**Volume per atom and formation energy of crystals that contain tungsten**

The table below lists volume per atom and formation energy for 6 crystals that contain tungsten, calculated with PBEsol in VASP. The mean atomic mass requires no calculation of the kind described here. It is fixed by the formula.

| crystal | structure | volume per atom (Å³) | mean atomic mass (u) | formation energy (eV/atom) |
|---|---|---|---|---|
| Ag3W | Fm-3m | 16.25 | 126.9 | 0.8264 |
| Ta2NbW3C5 | P1 | 11.41 | 96.9 | -0.3066 |
| TaW2B6 | R-3m | 8.85 | 68.2 | -0.3333 |
| Ti2W3SiC6 | P-62m | 11.53 | 62.3 | -0.1185 |
| CaW6O18 | P6/mmm | 14.40 | 57.2 | -2.2865 |
| WTeO6 | P6/mmm | 14.77 | 50.9 | -1.5362 |

Among these crystals the volume per atom is largest for Ag3W (16.25 Å³) and smallest for TaW2B6 (8.85 Å³). No clear connection between the formation energy and the volume per atom is apparent in these data.